## The lattice thermal conductivity at 300 K and elastic constant C44 of crystals of three elements

Here are 14 crystals of three elements with their lattice thermal conductivity at 300 K and elastic constant C44. Every value comes from a PBEsol calculation run in Quantum ESPRESSO.

\begin{tabular}{lrrr}
\hline
crystal & structure & lattice thermal conductivity at 300 K (W/(m K)) & C44 (GPa) \\
\hline
ZnCN2 & R-3m & 5.2 & 10 \\
Ba2ZnN2 & I4/mmm & 2.6 & 15 \\
Cd2TeS & P-4m2 & 4.3 & 19 \\
K2MgF4 & I4/mmm & 3.1 & 20 \\
RbLaS2 & R-3m & 3.1 & 22 \\
Sr2ZnN2 & I4/mmm & 6.6 & 22 \\
KYO2 & R-3m & 8.4 & 37 \\
MgPbSe2 & R-3m & 1.6 & 40 \\
YInN2 & P-4m2 & 38.5 & 43 \\
AlInP2 & P-4m2 & 35.0 & 50 \\
AlBAs2 & R3m & 56.2 & 51 \\
NaScO2 & R-3m & 11.7 & 52 \\
YScN2 & P-4m2 & 41.6 & 57 \\
LiZnN & half-Heusler & 15.6 & 78 \\
\hline
\end{tabular}

Here elastic constant C44 and lattice thermal conductivity at 300 K go hand in hand. Where the elastic constant C44 is higher, the lattice thermal conductivity at 300 K is usually higher too. The trend does not hold for MgPbSe2 and ZnCN2. With 40 GPa against 10 GPa, MgPbSe2 is the one whose elastic constant C44 is higher, but its lattice thermal conductivity at 300 K is lower (1.6 W/(m K) against 5.2 W/(m K)). LiZnN has the highest elastic constant C44 in the table, at 78 GPa, and ZnCN2 the lowest, at 10 GPa. With 51 GPa and 52 GPa, AlBAs2 and NaScO2 are almost twins in elastic constant C44. Their lattice thermal conductivity at 300 K is another matter: 56.2 W/(m K) for AlBAs2, 11.7 W/(m K) for NaScO2.